## Computed work function and density of states near the Fermi level of selected films with (111) faces

Using PBEsol in Quantum ESPRESSO 7.5, I worked out the work function and density of states near the Fermi level for 8 films with (111) faces, and these calculated values make up the table below. Prior to the calculations reported here, each structure was relaxed with PBE.

```
crystal      crystal structure                    film  work function (eV)  DOS within 0.2 eV of the Fermi level (states/eV per atom)
Ti2H3F(111)                  –  10 Å, F at the surface               4.096                                                        0.7
TiH2(111)                    –  10 Å, H at the surface               4.255                                                        0.7
YB6(111)                 Pm-3m                  11.8 Å               4.372                                                        0.1
Ti(111)                    fcc                  19.0 Å               4.547                                                        1.8
Ni3Si(111)          Cu3Au type                   8.1 Å               5.083                                                        1.0
Co(111)                    fcc                  18.3 Å               5.145                                                        1.1
Rh(111)                    fcc                  11.1 Å               5.314                                                        1.6
Pd(111)                    fcc                  11.4 Å               5.353                                                        2.3
```

Broadly speaking, the work function and the density of states near the Fermi level rise together, though there are some exceptions. Co(111) goes against this. Its work function is larger than that of Ti(111) (5.145 eV against 4.547 eV), yet its density of states near the Fermi level is lower (1.1 states/eV per atom against 1.8 states/eV per atom). The work function is largest for Pd(111), at 5.353 eV, and smallest for Ti2H3F(111), at 4.096 eV.